# Comparison of point defects in crystals that contain oxygen by outward shift of the neighbours and maximum shift of a host atom

For 9 point defects in crystals that contain oxygen, the outward shift of the neighbours and maximum shift of a host atom given below were calculated with rigid-ion Morse in LAMMPS.

```
crystal     crystal structure                                             defect  mean outward shift of neighbours (Å)  max. shift of a host atom (Å)
SiGeSn2O8                C2/m                Si-on-Sn antisite, cell of 36 atoms                                  -0.2                          0.285
SiGe2SnO8                Cmmm                Sn-on-Ge antisite, cell of 24 atoms                                   0.1                          0.119
ScFeO3                    R3c                Fe-on-Sc antisite, cell of 40 atoms                                   0.0                          0.060
Mg3MnZn2O6               P3m1  Mg-on-Zn antisite (site 2 of 2), cell of 36 atoms                                   0.0                          0.028
MgZnO2                  P-4m2                Mg-on-Zn antisite, cell of 64 atoms                                   0.0                          0.025
MgZn2O3                P6_3mc                Zn-on-Mg antisite, cell of 48 atoms                                   0.0                          0.022
Mg4ZnO5                  C2/m  Zn-on-Mg antisite (site 2 of 2), cell of 30 atoms                                   0.0                          0.018
Mg3Zn2O5                 R-3m                Mg-on-Zn antisite, cell of 40 atoms                                   0.0                          0.013
CrFeO3                    R-3                Cr-on-Fe antisite, cell of 40 atoms                                   0.0                          0.007
```

Knowing the maximum shift of a host atom of a crystal in this set says little about its outward shift of the neighbours. Crystals that contain zinc, 5 in number, average 0.021 Å in maximum shift of a host atom, while the remainder average 0.118 Å. Among these crystals, the maximum shift of a host atom is largest for the Si-on-Sn antisite in SiGeSn2O8 (0.285 Å) and smallest for the Cr-on-Fe antisite in CrFeO3 (0.007 Å).